### Effective hole mass, mean nearest-neighbour distance and effective electron mass of crystals of space group R3m

The effective hole mass, mean nearest-neighbour distance and effective electron mass shown for these 8 crystals of space group R3m come from PBEsol calculations run in VASP 6.6.1.

```json
[
  {"crystal": "Sr3VMnO8", "hole mass (mₑ)": 3.3, "mean nearest-neighbour distance (Å)": 1.8735, "electron mass (mₑ)": 1.80},
  {"crystal": "Li3NbTeS3", "hole mass (mₑ)": 1.8, "mean nearest-neighbour distance (Å)": 2.3779, "electron mass (mₑ)": 1.73},
  {"crystal": "AlGa2BN4", "hole mass (mₑ)": 0.5, "mean nearest-neighbour distance (Å)": 1.7765, "electron mass (mₑ)": 0.41},
  {"crystal": "BaAsH", "hole mass (mₑ)": 0.3, "mean nearest-neighbour distance (Å)": 2.0012, "electron mass (mₑ)": 0.39},
  {"crystal": "Zn2BeS3", "hole mass (mₑ)": 0.5, "mean nearest-neighbour distance (Å)": 2.2048, "electron mass (mₑ)": 0.22},
  {"crystal": "MgZnS2", "hole mass (mₑ)": 0.5, "mean nearest-neighbour distance (Å)": 2.3516, "electron mass (mₑ)": 0.19},
  {"crystal": "Mg2Cd3Te5", "hole mass (mₑ)": 0.2, "mean nearest-neighbour distance (Å)": 2.7976, "electron mass (mₑ)": 0.10},
  {"crystal": "AlGa6As5P2", "hole mass (mₑ)": 0.1, "mean nearest-neighbour distance (Å)": 2.4095, "electron mass (mₑ)": 0.06}
]
```

As a rule, the effective electron mass is smaller where the mean nearest-neighbour distance is larger, with some exceptions. One exception is Li3NbTeS3. It has a larger mean nearest-neighbour distance than BaAsH, 2.3779 Å against 2.0012 Å, but a larger effective electron mass, 1.73 mₑ against 0.39 mₑ.

Whether each of these crystals can be made is not settled by such calculations. Some of them exist only on paper.